The following values of maximum shift of a host atom, maximum gap near the Fermi level and outward shift of the neighbours were computed for 8 point defects in crystals that contain indium. All calculations were performed with r2SCAN+rVV10 in the unnamed plane-wave code.

| crystal | crystal structure | defect | max. shift of a host atom (Å) | max. gap near the Fermi level (eV) | mean outward shift of neighbours (Å) |
|---|---|---|---|---|---|
| AlIn2As2P | Imm2 | Al vacancy, cell of 29 atoms | 0.31 | 1.071 | -0.168 |
| InCuSiSe4 | I-4 | Cu-on-In antisite, cell of 35 atoms | 0.23 | 1.443 | -0.205 |
| Sc3Ga2InN6 | Cm | Sc vacancy (site 2 of 3), cell of 23 atoms | 0.20 | 1.445 | 0.124 |
| GaInCu2O4 | Pmma | In vacancy, cell of 31 atoms | 0.15 | 0.375 | 0.095 |
| GaInS3 | R3c | Ga-on-In antisite, cell of 40 atoms | 0.14 | 0.831 | -0.104 |
| YScInN3 | P3m1 | In-on-Sc antisite (site 1 of 2), cell of 36 atoms | 0.08 | 1.544 | 0.054 |
| AlInP2 | P-4m2 | P-on-Al antisite, cell of 32 atoms | 0.05 | 0.746 | 0.045 |
| Sc2InN3 | P-3m1 | In-on-Sc antisite (site 3 of 3), cell of 48 atoms | 0.05 | 1.141 | 0.042 |

The maximum gap near the Fermi level ranges from 0.375 eV for the In vacancy in GaInCu2O4 to 1.544 eV for the In-on-Sc antisite in YScInN3. No clear relation between the maximum gap near the Fermi level and the maximum shift of a host atom can be seen in this table. The table may be divided into the 3 crystals that contain scandium and the others. The mean maximum gap near the Fermi level is 1.377 eV in the first group and 0.893 eV in the second.